# Crystals that contain zinc: mean nearest-neighbour distance, density, band gap and formation energy

The table holds calculated mean nearest-neighbour distance, density, band gap and formation energy. It covers 15 crystals that contain zinc. The method is WC, and the program is GPAW 26.7.0.

```
crystal             mean nearest-neighbour distance (Å)  density (g/cm³)  band gap (eV)  formation energy (eV/atom)
ZnCo3C (Pm-3m)                                   2.0037             8.33           0.00                      −0.053
Zr2TiZn (P4/mmm)                                 2.9326             6.51           0.00                      −0.117
LiZnSb (P6_3mc)                                  2.7128             5.41           0.34                      −0.376
Zn2Hg2SeS3 (P3m1)                                2.4228             6.37           0.00                      −0.447
Zn2TeSe (Pmc2_1)                                 2.4887             5.61           1.04                      −0.520
ZnCdSe2 (P3m1)                                   2.4901             5.55           0.62                      −0.592
Zn4TeSe2S (Pm)                                   2.3999             5.28           0.67                      −0.607
Zn3CdS4 (P3m1)                                   2.3387             4.42           1.48                      −0.759
MgZnCdSe3 (P3m1)                                 2.5129             4.77           0.95                      −0.802
Mg3ZnS4 (P-43m)                                  2.3804             2.55           2.83                      −1.275
ZnGa4CdO8 (F-43m)                                2.0122             6.25           1.87                      −1.772
Mg2ZnCdO4 (P4/mmm)                               2.1984             5.67           0.15                      −1.896
BaSrZnWO6 (F-43m)                                2.1205             7.36           2.92                      −2.516
Ba2ZnWO6 (Fm-3m)                                 2.1348             7.76           2.97                      −2.523
HfZnO3 (R3c)                                     2.0021             8.42           3.52                      −2.646
```

A higher formation energy tends to go with a smaller band gap. Zn2TeSe and Mg2ZnCdO4 are one exception to this. The formation energy of Zn2TeSe is higher (−0.520 eV/atom against −1.896 eV/atom). Its band gap is larger (1.04 eV against 0.15 eV). For the 5 crystals that contain oxygen, the formation energy averages −2.271 eV/atom. For all others it averages −0.555 eV/atom. The band gaps here come from WC. They are usually smaller than measured gaps.